## Computed electron affinity and minimum direct gap for a set of films that contain copper

Using GPAW 26.7.0 at the PBE level, the electron affinity and minimum direct gap were computed for 7 films that contain copper, and the table below reports them. Before these calculations, the crystal structures had been relaxed with a different method, PBEsol.

| crystal | crystal structure | film | electron affinity (eV) | minimum direct gap (eV) |
|---|---|---|---|---|
| In2CuPS2(100) | I-4m2 | 8.0 Å | 4.5 | 0.389 |
| Cu2BrCl(010) | Pmc2_1 | 19.9 Å | 4.1 | 0.868 |
| ScCuS2(11-20) | P3m1 | 9.3 Å | 3.8 | 1.163 |
| CaAlCuSb2(11-20) | P3m1 | 4.4 Å | 3.2 | 1.476 |
| CuCl(110) | zinc blende | 5.6 Å | 2.9 | 1.767 |
| AlCuTe2(110) | I-42d | 4.2 Å | 3.4 | 1.833 |
| LiCuBr2(100) | Pmn2_1 | 6.0 Å | 2.9 | 2.448 |

The largest minimum direct gap in this set belongs to LiCuBr2(100) (2.448 eV), and the smallest minimum direct gap belongs to In2CuPS2(100) (0.389 eV). Comparing the columns shows that a smaller electron affinity mostly accompanies a larger minimum direct gap, even if the pattern has exceptions. Not every pair fits the tendency. The minimum direct gap of AlCuTe2(110) (1.833 eV) is larger than that of CaAlCuSb2(11-20) (1.476 eV), but the electron affinity of AlCuTe2(110), 3.4 eV, is larger than the 3.2 eV found for CaAlCuSb2(11-20).